**Calculated maximum shift of a host atom, defect formation energy and gap between filled and empty levels of point defects in crystals that contain magnesium**

For 8 point defects in crystals that contain magnesium, the following table gives the maximum shift of a host atom, defect formation energy and gap between filled and empty levels as calculated with PBEsol in VASP.

```
crystal    crystal structure                                                                   defect  max. shift of a host atom (Å)  defect formation energy (eV)  gap between filled and empty levels (eV)
Mg2SiSnN4                I-4                                      Mg-on-Si antisite, cell of 40 atoms                           0.27                         5.888                                      0.00
MgZnS2                 P-4m2     S vacancy, +1.5% biaxial strain in the (001) plane, cell of 31 atoms                           0.54                         3.893                                      1.97
MgCd2SeS2                 Cm  Se vacancy, −2.4% biaxial strain in the (11-20) plane, cell of 23 atoms                           0.60                         2.370                                      1.22
MgGeN2                  P3m1                               N vacancy (next to 1 Ge), cell of 35 atoms                           0.11                         1.664                                      0.00
Mg2TeSe               Pmn2_1                                      Se-on-Te antisite, cell of 32 atoms                           0.19                        -0.797                                      1.90
MgSn2Br6               P-31m                                      Mg-on-Sn antisite, cell of 27 atoms                           0.25                        -2.062                                      1.83
MgZnO2                  P3m1                                      Mg-on-Zn antisite, cell of 36 atoms                           0.03                        -2.433                                      1.87
MgIr2O4               spinel                                      Mg-on-Ir antisite, cell of 28 atoms                           0.07                        -6.467                                      0.00
```

Crystals with a higher defect formation energy tend to have a larger maximum shift of a host atom as well, though the relation is not strict. The Mg-on-Si antisite in Mg2SiSnN4 and the Se vacancy in MgCd2SeS2 go against this tendency: the Mg-on-Si antisite in Mg2SiSnN4 has the higher defect formation energy (5.888 eV against 2.370 eV), yet its maximum shift of a host atom is smaller (0.27 Å against 0.60 Å). The defect formation energy is highest for the Mg-on-Si antisite in Mg2SiSnN4, at 5.888 eV, and lowest for the Mg-on-Ir antisite in MgIr2O4, at -6.467 eV. Defect energies refer to neutral defects, with atoms exchanged with the pure elements.